## Magnesium-doped crystals that contain gallium compared by distance to the site's neighbours, substitution energy and change in volume per atom

This table holds calculated values of distance to the site's neighbours, substitution energy and change in volume per atom for 9 magnesium-doped crystals that contain gallium. The calculations used PBE and were run in Quantum ESPRESSO.

| crystal | crystal structure | defect | mean distance to neighbours (Å) | substitution energy (eV) | change in volume (%) |
|---|---|---|---|---|---|
| Zn2Al3GaO8 | R-3m | Mg-doped, cell of 28 atoms | 1.973 | -2.53 | -0.1 |
| GaAlN2 | Pmc2_1 | Mg-doped, cell of 32 atoms | 2.057 | 3.10 | 1.5 |
| ScAlGa2O6 | R3 | Mg-doped, cell of 40 atoms | 2.111 | 0.29 | -0.5 |
| Ga2InN3 | P6_3mc | Mg-doped, cell of 36 atoms | 2.112 | 0.63 | 0.5 |
| GaIn3N4 | P-43m | Mg-doped, cell of 32 atoms | 2.115 | 0.59 | 0.8 |
| GaInP2 | P-4m2 | Mg-doped, cell of 32 atoms | 2.509 | 0.09 | -0.6 |
| GaIn2P3 | P3m1 | Mg-doped, cell of 24 atoms | 2.512 | 0.12 | -0.8 |
| GaIn2As2P | P3m1 | Mg-doped, cell of 24 atoms | 2.566 | -0.04 | -1.3 |
| TiZnGa2 | P4/mmm | Mg-doped, cell of 32 atoms | 2.823 | 0.29 | 0.9 |

In most pairs of crystals, the one with the higher substitution energy also has the larger change in volume per atom. An exception appears between Mg-doped GaIn2P3 (substitution energy 0.12 eV, change in volume per atom -0.8 %) and Mg-doped Zn2Al3GaO8 (substitution energy -2.53 eV, change in volume per atom -0.1 %). The substitution energy is higher for Mg-doped GaIn2P3, but its change in volume per atom is smaller. At the top of the change in volume per atom range stands Mg-doped GaAlN2 with 1.5 %. At the bottom stands Mg-doped GaIn2As2P with -1.3 %.

The defects are neutral, and their energies are for atoms exchanged with the pure elements.